**Computed volume per atom and Fermi velocity for crystals that contain palladium**

For 10 crystals that contain palladium, the volume per atom and Fermi velocity were calculated with TPSS using VASP 6.6.1. The results are tabulated below.

| crystal | volume per atom (Å³) | mean Fermi velocity (×10⁵ m/s) |
|---|---|---|
| Co2Pd (P4/mmm) | 15.97 | 2.720 |
| FePd3 (Cu3Au type) | 14.32 | 2.982 |
| PdPt (P4/mmm) | 15.07 | 3.260 |
| Mn2CoPd (P4/mmm) | 13.13 | 3.608 |
| AuPd (CsCl type) | 16.20 | 4.305 |
| TaPd3 (I4/mmm) | 15.23 | 5.319 |
| PdTe2 (CdI2 type) | 24.96 | 6.453 |
| InPdSn2 (P-3m1) | 24.21 | 7.399 |
| PdSn (CsCl type) | 18.46 | 8.347 |
| Al2Pd (antifluorite) | 17.24 | 10.683 |

PdTe2 came out with the largest volume per atom (24.96 Å³), while Mn2CoPd had the smallest volume per atom (13.13 Å³). In most cases, a crystal with a larger volume per atom also showed a higher Fermi velocity. Co2Pd and Mn2CoPd were one exception. Although Co2Pd had the larger volume per atom (15.97 Å³, against 13.13 Å³ for Mn2CoPd), its Fermi velocity of 2.720 ×10⁵ m/s was lower than the 3.608 ×10⁵ m/s of Mn2CoPd.